I calculated the minimum direct gap, ionisation energy and electron affinity of 9 films that contain titanium with PBEsol, running GPAW, and set out the values in the table below.

<table>
<tr><th>crystal</th><th>crystal structure</th><th>film</th><th>minimum direct gap (eV)</th><th>ionisation energy (eV)</th><th>electron affinity (eV)</th></tr>
<tr><td>HfTiSe4(110)</td><td>I4_1/amd</td><td>9.3 Å</td><td>0.8</td><td>5.956</td><td>5.2</td></tr>
<tr><td>TiSiO4(110)</td><td>Imm2</td><td>9.7 Å</td><td>0.9</td><td>6.222</td><td>5.3</td></tr>
<tr><td>BaTiAg2Se4(001)</td><td>I222</td><td>4.2 Å</td><td>1.6</td><td>5.631</td><td>4.0</td></tr>
<tr><td>ZrTiO4(001)</td><td>P2/c</td><td>12.7 Å</td><td>2.2</td><td>6.129</td><td>3.9</td></tr>
<tr><td>Ti3Zn2O8(0001)</td><td>R-3m</td><td>9.4 Å</td><td>2.5</td><td>6.819</td><td>4.3</td></tr>
<tr><td>HfTiO4(110)</td><td>I4_1md</td><td>7.1 Å</td><td>2.6</td><td>7.599</td><td>5.0</td></tr>
<tr><td>TiO2(001)</td><td>–</td><td>9 Å, O at the surface</td><td>2.8</td><td>6.646</td><td>4.0</td></tr>
<tr><td>TiTl2F6(11-20)</td><td>P-3m1</td><td>8.8 Å</td><td>3.7</td><td>7.664</td><td>4.0</td></tr>
<tr><td>Sc2TiSiO7(010)</td><td>Cm</td><td>13.0 Å</td><td>3.8</td><td>6.292</td><td>2.5</td></tr>
</table>

The highest ionisation energy in the table belongs to TiTl2F6(11-20) and the lowest to BaTiAg2Se4(001). I find that ionisation energy and minimum direct gap tend to rise together: where the ionisation energy is higher, the minimum direct gap is usually larger as well. Consider HfTiO4(110) and Sc2TiSiO7(010). The ionisation energy is 7.599 eV for HfTiO4(110) and 6.292 eV for Sc2TiSiO7(010), so HfTiO4(110) has the higher ionisation energy. Its minimum direct gap, however, is smaller: 2.6 eV, as against 3.8 eV. Similar ionisation energies do not imply similar minimum direct gaps, as TiSiO4(110) and Sc2TiSiO7(010) show: 6.222 eV and 6.292 eV in ionisation energy, but 0.9 eV and 3.8 eV in minimum direct gap.